Table 1 gives calculated values of densities for 8 crystals of space group R-3m that contain sulfur. The calculations used PBE and were run in the unnamed code. The column of mean atomic masses is derived from the formulas, not from the calculations.

```
crystal  mean atomic mass (u)  density (g/cm³)
Be2S5                      25              2.6
Sc4S3                      39              3.4
Ba2SeS                     96              4.6
NaReS2                     68              6.2
TlBiS2                    119              7.1
Bi3S2                     138              8.0
Pb3S2                     137              8.1
Hf3SnS4                    98              8.6
```

- In most cases, a higher density goes with a higher mean atomic mass.
- Hf3SnS4 runs against this tendency when compared with Bi3S2. Its density is higher, with 8.6 g/cm³ as opposed to 8.0 g/cm³. Its mean atomic mass, however, is lower, with 98 u as opposed to 138 u.
- A heavier mean atomic mass raises density, and a larger volume per atom lowers it. For Bi3S2 the second effect dominates, with 28.5 Å³ against 19.0 Å³ for Hf3SnS4. It is therefore less dense than Hf3SnS4.
- Hf3SnS4 shows the highest density in the table, with 8.6 g/cm³. Be2S5 lies at the other end, with 2.6 g/cm³.